### Calculated lattice parameter a and effective electron mass for crystals of space group R3m that contain phosphorus

This table holds calculated lattice parameter a and effective electron mass for 16 crystals of space group R3m that contain phosphorus. The method was LDA, and the program SIESTA. Unlike the other columns, the mean atomic mass was not calculated but derived from the formula.

| crystal | a (Å) | mean atomic mass (u) | electron mass (mₑ) |
|---|---|---|---|
| ZnAlPS | 3.822 | 38.85 | 0.36 |
| Ga3P3H2 | 3.837 | 38.01 | 0.19 |
| Al3Ga2AsP4 | 3.876 | 41.92 | 0.33 |
| Ga4InAsP4 | 3.920 | 59.25 | 0.11 |
| Al3Ga2As3P2 | 3.931 | 50.71 | 0.34 |
| Al5As3P2 | 3.941 | 42.16 | 0.31 |
| Ga4InAs2P3 | 3.953 | 63.65 | 0.07 |
| Ga3In2P5 | 3.954 | 59.37 | 0.09 |
| Al4As3P | 3.966 | 45.46 | 0.31 |
| ZnInPS | 3.993 | 60.81 | 0.11 |
| AlGaIn2P4 | 3.994 | 56.28 | 0.10 |
| Al3In2AsP4 | 3.998 | 50.94 | 0.34 |
| AlGaIn3P5 | 4.021 | 59.60 | 0.11 |
| AlIn4P5 | 4.083 | 64.11 | 0.08 |
| Al2In3As3P2 | 4.113 | 68.51 | 0.06 |
| ZnInPTe | 4.205 | 84.69 | 0.06 |

The 10 crystals that contain indium have a mean effective electron mass of 0.11 mₑ. The others have a mean of 0.31 mₑ. As a tendency, the crystals whose mean atomic mass is higher show a smaller effective electron mass. An exception is found in Al3Ga2As3P2 and Ga3P3H2: the mean atomic mass of Al3Ga2As3P2 is higher (50.71 u against 38.01 u), but its effective electron mass of 0.34 mₑ is larger than the 0.19 mₑ of Ga3P3H2.